Effective hole mass and formation energy of crystals that contain indium: calculated values

The table lists 12 crystals that contain indium together with their effective hole mass and formation energy. All values were calculated with PBEsol in VASP 6.6.1.

\begin{tabular}{lrrr}
\hline
crystal & structure & hole mass (mₑ) & formation energy (eV/atom) \\
\hline
Y2Sc2InN5 & P1 & 0.87 & -1.51 \\
Li7InO4 & C2/m & 3.46 & -1.42 \\
Sc3Al2InN6 & P1 & 0.51 & -1.37 \\
Sc2AlInN4 & P3m1 & 0.61 & -1.20 \\
ScAl2In2N5 & I-4m2 & 0.86 & -0.87 \\
YAl3In2N6 & P3m1 & 0.63 & -0.79 \\
AlGaIn2SeS3 & Pm & 0.50 & -0.59 \\
Al2Ga2InAs5 & I-4m2 & 0.12 & -0.32 \\
Al3InHg2Te8 & C2 & 0.20 & -0.31 \\
AlGaInAs3 & Imm2 & 0.09 & -0.30 \\
AlIn4AsP4 & R3m & 0.14 & -0.25 \\
In8AsP7 & Cm & 0.12 & -0.10 \\
\hline
\end{tabular}

Look at the column for the formation energy. Its largest entry, -0.10 eV/atom, is that of In8AsP7. Its smallest entry, -1.51 eV/atom, is that of Y2Sc2InN5. There is a general trend between the formation energy and the effective hole mass. It is not strict, but a higher formation energy mostly means a smaller effective hole mass.

An example against the trend is ScAl2In2N5 compared with Sc3Al2InN6. With -0.87 eV/atom against -1.37 eV/atom, ScAl2In2N5 has the higher formation energy. Its effective hole mass, however, is larger: 0.86 mₑ against 0.51 mₑ. The mean formation energy depends on the group. It is -0.24 eV/atom for the 4 crystals that contain arsenic. It is -1.01 eV/atom for those that do not.